### Elemental crystals, computed volume per atom and density

For 9 elemental crystals, the volume per atom and density were calculated in VASP with r2SCAN. The results are tabulated here.

| crystal | volume per atom (Å³) | density (g/cm³) |
|---|---|---|
| Cs (P-1) | 121.4 | 1.8 |
| Rb (Pm-3m) | 102.7 | 1.4 |
| K (Pm-3m) | 80.1 | 0.8 |
| Bi (P2/m) | 34.3 | 10.1 |
| Cd (P6_3/mmc) | 21.4 | 8.7 |
| Si (C2/m) | 20.1 | 2.3 |
| Ga (hcp) | 18.0 | 6.4 |
| Ag (I4/mmm) | 17.5 | 10.2 |
| W (hcp) | 16.4 | 18.6 |

For W the density is 18.6 g/cm³, the highest density listed. For K it is 0.8 g/cm³, the lowest density listed. A higher density mostly goes with a smaller volume per atom in this table. One case against the trend: for Cs the density is 1.8 g/cm³ and the volume per atom is 121.4 Å³, for K the density is 0.8 g/cm³ and the volume per atom is 80.1 Å³. The higher density here comes with the larger volume per atom. Why Cs is denser than K despite more volume per atom: its atoms are heavier on average (132.91 u against 39.10 u). The same holds for Bi against Si: density 10.1 g/cm³ against 2.3 g/cm³, hence higher for Bi, while the volume per atom of Bi (34.3 Å³) is larger than the 20.1 Å³ of Si. The larger volume per atom of Bi is outweighed by its heavier atoms, 208.98 u on average against 28.09 u for Si. That is why Bi is denser.